### Calculated elastic constant C12 and formation energy of crystals that contain aluminium

Calculated elastic constant C12 and formation energy for 9 crystals that contain aluminium are given in the table. The calculations used PBEsol as implemented in VASP.

| crystal | structure | C12 (GPa) | formation energy (eV/atom) |
|---|---|---|---|
| Al3GaH12 | R-3m | 13 | 0.04 |
| SrAl2Bi2 | P6_3/mmc | 29 | -0.25 |
| Al3BiSbAs | P3m1 | 36 | -0.10 |
| Al2Cu | CdI2 type | 60 | -0.10 |
| NbAlMoC | P-6m2 | 86 | -0.41 |
| Al4CuMo | I4/mmm | 92 | -0.18 |
| Ca2TaAlO6 | Fm-3m | 109 | -3.14 |
| Ti3AlN4 | P3m1 | 160 | -1.43 |
| TiAlCuPt | F-43m | 171 | -0.73 |

On the whole, the formation energy runs against the elastic constant C12: where the elastic constant C12 is higher, the formation energy is usually lower. An exception is Al2Cu: its elastic constant C12 (60 GPa) is higher than that of SrAl2Bi2 (29 GPa), yet its formation energy (-0.10 eV/atom) is higher than that of SrAl2Bi2 (-0.25 eV/atom).